We calculated the Young's modulus and volume per atom of 6 crystals of 5 elements with r2SCAN+D3(BJ)-ATM. The calculations used the unnamed code. The table gives the results.

```
crystal        structure  Young's modulus (GPa)  volume per atom (Å³)
LaTaSiGeO8         I-4m2                 206.55                 12.13
HfSiGeSnO8          Imm2                 283.66                 10.39
Mg3ZnCd2Se3S3       P31m                  51.76                 24.38
Mg3Zn2CdSe3S3       P31m                  57.13                 23.41
Al2In2SbAsP2        Pmm2                  91.48                 25.38
BaLiAgGeSe4          I-4                  46.91                 25.85
```

A trend links the two properties. When the volume per atom is larger, the Young's modulus is usually lower. An exception is Al2In2SbAsP2. Its volume per atom of 25.38 Å³ is larger than the 24.38 Å³ of Mg3ZnCd2Se3S3. Its Young's modulus of 91.48 GPa is higher than the 51.76 GPa of Mg3ZnCd2Se3S3. The mean volume per atom is 24.55 Å³ among the 3 crystals that contain selenium and 15.97 Å³ among the remaining ones.